The table below lists the outward shift of the neighbours and maximum gap near the Fermi level of 11 point defects in crystals that contain selenium, all calculated with PBE+D3(BJ) in VASP 6.6.1.

| crystal | crystal structure | defect | mean outward shift of neighbours (Å) | max. gap near the Fermi level (eV) |
|---|---|---|---|---|
| GaInSe2 | P6_3mc | Ga-on-In antisite, cell of 32 atoms | -0.144 | 0.41 |
| Se5S | C2 | Se-on-S antisite, cell of 36 atoms | 0.058 | 0.63 |
| HfSeS | P2/m | S-on-Se antisite, cell of 24 atoms | -0.023 | 0.49 |
| W4Se7S | P3m1 | Se vacancy (site 4 of 7), cell of 35 atoms | -0.079 | 0.78 |
| Mo2TeSe3 | Pmn2_1 | Te-on-Se antisite (site 2 of 3), cell of 24 atoms | 0.045 | 0.64 |
| Al4Se3S | P3m1 | S vacancy, cell of 31 atoms | -0.170 | 0.71 |
| HfPtSe2S2 | Pm | Pt-on-Hf antisite, cell of 24 atoms | -0.124 | 0.46 |
| Mo2SeS3 | P3m1 | S-on-Se antisite, cell of 24 atoms | -0.020 | 0.74 |
| WSeS | Pm | Se vacancy (site 4 of 4), cell of 23 atoms | -0.067 | 0.35 |
| WMoSe4 | Pmma | Se vacancy (next to 1 Mo and 2 W), cell of 23 atoms | -0.067 | 0.47 |
| Ga4TeSe2S | P3m1 | Se-on-S antisite, cell of 32 atoms | 0.050 | 0.58 |

Across this set, knowing the maximum gap near the Fermi level of a crystal says little about its outward shift of the neighbours. Among these crystals, the Se-on-S antisite in Se5S has the largest outward shift of the neighbours, at 0.058 Å, while the S vacancy in Al4Se3S has the smallest outward shift of the neighbours, at -0.170 Å.